**Table of calculated electron affinity, ionisation energy and band gap for films with (001) faces**

The following table contains 15 films with (001) faces. For each, the electron affinity, ionisation energy and band gap were computed with PBE+D3(BJ) in VASP. Prior to these calculations, all structures were relaxed with PBEsol.

```
crystal       crystal structure              film  electron affinity (eV)  ionisation energy (eV)  band gap (eV)
KClO4(001)                 Pnma             7.3 Å                   1.879                     7.5           5.64
BeO(001)               P4_2/mnm            12.1 Å                   1.464                     7.0           5.52
KCl(001)              rock salt            12.5 Å                   1.169                     6.2           5.05
SiO2(001)              P4_32_12             5.3 Å                   4.622                     7.9           3.28
SiGeO4(001)                  C2             6.3 Å                   5.196                     8.1           2.87
SrMgO2(001)                Pnma             5.4 Å                   2.798                     5.5           2.65
Na3PS4(001)               I-43m            17.3 Å                   3.365                     5.7           2.36
Ge(001)                 diamond   7.1 Å, H-capped                   3.452                     4.9           1.49
Ba2PbO4(001)             I4/mmm            19.9 Å                   2.591                     4.0           1.37
GeSnO4(001)              P2_1/c             7.4 Å                   6.417                     7.4           0.94
SiGeSn(001)                C2/m  10.6 Å, H-capped                   3.833                     4.7           0.83
ZnO(001)              rock salt             8.5 Å                   4.270                     5.1           0.81
Na3AlP2(001)               Ibam             4.5 Å                   2.154                     2.9           0.72
SnO2(001)                rutile             8.0 Å                   5.801                     6.3           0.55
Ca3AsN(001)                Pnma            13.3 Å                   1.520                     2.0           0.48
```

In general, the ionisation energy is higher where the band gap is larger, with some exceptions. One departure from the trend concerns Ge(001) and SnO2(001). With a band gap of 1.49 eV, Ge(001) lies above SnO2(001) at 0.55 eV, but its ionisation energy, 4.9 eV, is lower than that of SnO2(001), 6.3 eV. No crystal in the table exceeds the ionisation energy of SiGeO4(001), which is 8.1 eV, and none falls below that of Ca3AsN(001), which is 2.0 eV. The mean ionisation energy is 6.5 eV for the 9 crystals that contain oxygen and 4.4 eV for all other crystals in the table.